For 14 crystals that contain oxygen, the table gives the volume per atom and density that RPBE+D3 calculations in VASP 6.6.1 yield. The calculations do not produce the mean atomic mass. It follows from the formula.

| crystal | structure | volume per atom (Å³) | density (g/cm³) | mean atomic mass (u) |
|---|---|---|---|---|
| BPO4 | I-4 | 10.7 | 2.74 | 18 |
| MgO2 | Pa-3 | 9.8 | 3.17 | 19 |
| TiO2 | C2/m | 11.2 | 3.96 | 27 |
| Sr3SnO | Pm-3m | 28.1 | 4.69 | 80 |
| BaTiO3 | P4mm | 13.7 | 5.67 | 47 |
| Cu2O | Pn-3m | 13.6 | 5.84 | 48 |
| NiO | rock salt | 9.5 | 6.52 | 37 |
| SnO2 | rutile | 12.6 | 6.61 | 50 |
| WO3 | P4/nmm | 14.4 | 6.68 | 58 |
| BiClO | P4/nmm | 19.7 | 7.33 | 87 |
| CdO | rock salt | 14.0 | 7.59 | 64 |
| Eu2O3 | P-3m1 | 14.8 | 7.88 | 70 |
| HfO2 | P4_2/mnm | 12.7 | 9.18 | 70 |
| HfO2 | Pca2_1 | 11.2 | 10.37 | 70 |

The density ranges from 2.74 g/cm³ for BPO4 to 10.37 g/cm³ for HfO2 (Pca2_1). When we move to crystals whose mean atomic mass is higher, the density mostly becomes higher too. Compare Sr3SnO with WO3: the mean atomic mass is 80 u for Sr3SnO and 58 u for WO3, while the density is 4.69 g/cm³ and 6.68 g/cm³. So the crystal with the higher mean atomic mass here has the lower density. Sr3SnO has heavier atoms than WO3, yet it has the lower density. The reason lies in the volume per atom, which is 28.1 Å³ for Sr3SnO and 14.4 Å³ for WO3.